## Computed surface energy and maximum atomic spin moment of selected films with (101) faces

Using VASP with PBE, the surface energy and maximum atomic spin moment of 13 films with (101) faces were calculated, and they are listed in the following table.

```
crystal	crystal structure	film	surface energy (J/m²)	max. spin moment of an atom (μB)
Co2B(101)	I4/mcm	8.1 Å	2.67	1.3
FeNi(101)	P4/mmm	8.2 Å	2.13	2.8
Co2Pt3Rh(101)	P4/mmm	5.3 Å	1.84	2.0
Ni2Pd(101)	I4/mmm	5.2 Å	1.84	0.8
EuCo2Si2(101)	I4/mmm	10.9 Å	1.77	6.5
LaMn2Ge2(101)	I4/mmm	11.4 Å	1.34	3.1
MnGa(101)	P4/mmm	8.7 Å	1.26	3.1
SrCo2As2(101)	I4/mmm	11.3 Å	0.90	0.0
CsMn2P2(101)	I4/mmm	7.4 Å	0.74	3.0
Ce2BiO2(101)	I4/mmm	3.9 Å	0.73	0.6
CrSb2(101)	I4/mcm	10.8 Å	0.60	2.9
Ga2NiSe4(101)	I-42m	4.9 Å	0.35	1.0
FeO(101)	P4_2/mmc	9.9 Å	0.35	3.3
```

EuCo2Si2(101) has the largest maximum atomic spin moment in the table, 6.5 μB, and SrCo2As2(101) has the smallest, 0.0 μB. No clear connection between the maximum atomic spin moment and the surface energy can be seen in this table.